**Computed values: maximum shift of a host atom and outward shift of the neighbours of point defects in crystals that contain tungsten**

The table covers 9 point defects in crystals that contain tungsten. Its columns give the maximum shift of a host atom and outward shift of the neighbours, computed with PET-OMat-S+D3(BJ) in UPET.

```
crystal     crystal structure                                                     defect  max. shift of a host atom (Å)  mean outward shift of neighbours (Å)
W2Mo2Se3S5               P3m1                  W vacancy (site 1 of 2), cell of 35 atoms                           0.11                                   0.0
WMo2S6                     Cm                 Mo vacancy (site 1 of 2), cell of 26 atoms                           0.05                                   0.0
W2Mo3Se7S3                 Cm          S-on-Mo antisite (next to 6 Se), cell of 30 atoms                           0.13                                   0.1
W2Mo2Se7S                P3m1          Se-on-W antisite (next to 6 Se), cell of 36 atoms                           0.15                                   0.1
W2Mo2Se5S3               P3m1  W-on-Mo antisite (next to 3 S and 3 Se), cell of 36 atoms                           0.01                                   0.0
W3SeS5                      –           S vacancy (site 5 of 5), sheet, cell of 26 atoms                           0.07                                   0.0
WMoSe3S                  P3m1                         S-on-Mo antisite, cell of 24 atoms                           0.10                                   0.1
W2SeS3                   P3m1            S-on-W antisite (next to 6 S), cell of 24 atoms                           0.12                                   0.1
W3MoSe4S4                P3m1           S-on-Se antisite (site 3 of 4), cell of 36 atoms                           0.03                                   0.0
```

The largest maximum shift of a host atom belongs to the Se-on-W antisite in W2Mo2Se7S, with 0.15 Å. The smallest maximum shift of a host atom belongs to the W-on-Mo antisite in W2Mo2Se5S3, with 0.01 Å. Here maximum shift of a host atom and outward shift of the neighbours mostly rise together. A larger maximum shift of a host atom usually comes with a larger outward shift of the neighbours. Compare the W vacancy in W2Mo2Se3S5 and the S-on-Mo antisite in WMoSe3S. The W vacancy in W2Mo2Se3S5 has the larger maximum shift of a host atom, 0.11 Å against 0.10 Å. But its outward shift of the neighbours, 0.0 Å, is smaller than the 0.1 Å of the S-on-Mo antisite in WMoSe3S.